Using VASP 6.6.1 with PBE, surface energy, band gap, electron affinity and mean nearest-neighbour distance were computed for 13 films that contain oxygen, and these values make up the table below.

| crystal | crystal structure | film | surface energy (J/m²) | band gap (eV) | electron affinity (eV) | mean nearest-neighbour distance (Å) |
|---|---|---|---|---|---|---|
| CaSO4(110) | F-43m | 9.1 Å | 0.38 | 3.990 | 2.6 | 1.5923 |
| SnSiO4(100) | P2_1 | 13.9 Å | 0.34 | 2.495 | 5.6 | 1.6935 |
| SiGeO4(010) | P2_1/c | 8.7 Å | 0.83 | 2.792 | 5.6 | 1.7769 |
| GeO2(100) | rutile | 6.7 Å | 0.78 | 2.188 | 6.2 | 1.8656 |
| CaTi2O5(010) | Pmmn | 5.9 Å | 0.63 | 3.175 | 3.5 | 1.8903 |
| ZrTiO4(100) | I-4m2 | 3.9 Å | 0.55 | 3.538 | 3.6 | 1.9117 |
| ScAlO3(001) | Pnma | 7.5 Å | 1.57 | 3.621 | 2.8 | 1.9256 |
| HfO2(001) | rutile | 6.4 Å | 1.52 | 4.172 | 2.3 | 1.9500 |
| ScGaO3(100) | Pnma | 10.8 Å | 1.30 | 2.561 | 3.8 | 1.9615 |
| ZrHfO4(010) | Cmmm | 6.9 Å | 0.70 | 3.661 | 3.8 | 2.0054 |
| Cu3AuSO(11-20) | R3m | 6.6 Å | 0.40 | 1.008 | 4.2 | 2.0083 |
| LuTiClO3(100) | C2/m | 9.5 Å | 0.91 | 2.566 | 3.6 | 2.0431 |
| ZrO2(100) | P4_2/nmc | 9.0 Å | 1.32 | 2.872 | 2.2 | 2.0672 |

If the rows are compared pairwise, the one with the larger band gap usually has the smaller electron affinity. Compare ZrHfO4(010) with ZrO2(100). With 3.661 eV against 2.872 eV, ZrHfO4(010) has the larger band gap, and still its electron affinity is larger: 3.8 eV against 2.2 eV. The band gap ranges from 1.008 eV for Cu3AuSO(11-20) up to 4.172 eV for HfO2(001).